Here are 9 crystals of space group C2/m with their Poisson's ratio, longitudinal speed of sound, Young's modulus and band gap, calculated with PBEsol using the unnamed code.

| crystal | Poisson's ratio | longitudinal speed of sound (km/s) | Young's modulus (GPa) | band gap (eV) |
|---|---|---|---|---|
| NaIn3Ag2S6 | 0.3306 | 4.37 | 70.48 | 0.3 |
| V2NiS4 | 0.2568 | 6.61 | 175.16 | 0.0 |
| Nb2S5 | 0.3197 | 4.14 | 33.73 | 0.0 |
| Ni2Pt2W | 0.3235 | 5.03 | 302.47 | 0.0 |
| Ca2Mg4Te5S | 0.2533 | 4.40 | 72.16 | 1.1 |
| CaAu2Sn2 | 0.3779 | 3.23 | 52.53 | 0.0 |
| NbWSi4 | 0.1806 | 7.44 | 394.98 | 0.0 |
| Cs3LaLu2S6 | 0.2570 | 3.88 | 65.23 | 2.0 |
| TaIr5 | 0.2560 | 5.41 | 524.21 | 0.0 |

TaIr5 has the highest Young's modulus in the table, at 524.21 GPa, and Nb2S5 the lowest, at 33.73 GPa. Where the Young's modulus is higher, the longitudinal speed of sound tends to be higher too. Against this, Ni2Pt2W has a higher Young's modulus than V2NiS4 (302.47 GPa against 175.16 GPa), while its longitudinal speed of sound is lower: 5.03 km/s against 6.61 km/s. On average, the Young's modulus is 83.35 GPa for the 5 crystals that contain sulfur and 318.55 GPa for the others.

Keep in mind that PBEsol tends to give band gaps smaller than those measured.